**Computed entropy at 298 K and bulk modulus across crystals of space group Pm-3m**

Below are 10 crystals of space group Pm-3m with their entropy at 298 K and bulk modulus. All values were calculated with PET-OMAD-S using UPET.

| crystal | entropy at 298 K (J/(K·mol of atoms)) | bulk modulus (GPa) |
|---|---|---|
| Na8SeS3 | 33.91 | 28.6 |
| Li8SeS3 | 21.46 | 38.6 |
| Y4P3S | 27.83 | 97.2 |
| K8Te3Se | 47.51 | 14.8 |
| NiIr3Si8 | 24.52 | 175.3 |
| Hf3TiN4 | 20.62 | 248.3 |
| Y4AsP3 | 29.68 | 75.1 |
| La4AsP3 | 40.44 | 60.6 |
| K8SeS3 | 40.91 | 19.1 |
| Na4BrCl3 | 38.37 | 24.3 |

Of all the entries, K8Te3Se has the highest entropy at 298 K, at 47.51 J/(K·mol of atoms). The lowest entropy at 298 K, 20.62 J/(K·mol of atoms), is found for Hf3TiN4. Where the bulk modulus is higher, the entropy at 298 K is mostly lower. For Y4P3S and Li8SeS3 the order is different: Y4P3S has the higher bulk modulus (97.2 GPa versus 38.6 GPa), while its entropy at 298 K (27.83 J/(K·mol of atoms)) is higher than that of Li8SeS3 (21.46 J/(K·mol of atoms)). Another exception is La4AsP3. Although it has a higher bulk modulus than Na8SeS3 (60.6 GPa compared with 28.6 GPa), its entropy at 298 K of 40.44 J/(K·mol of atoms) is higher than the 33.91 J/(K·mol of atoms) found for Na8SeS3.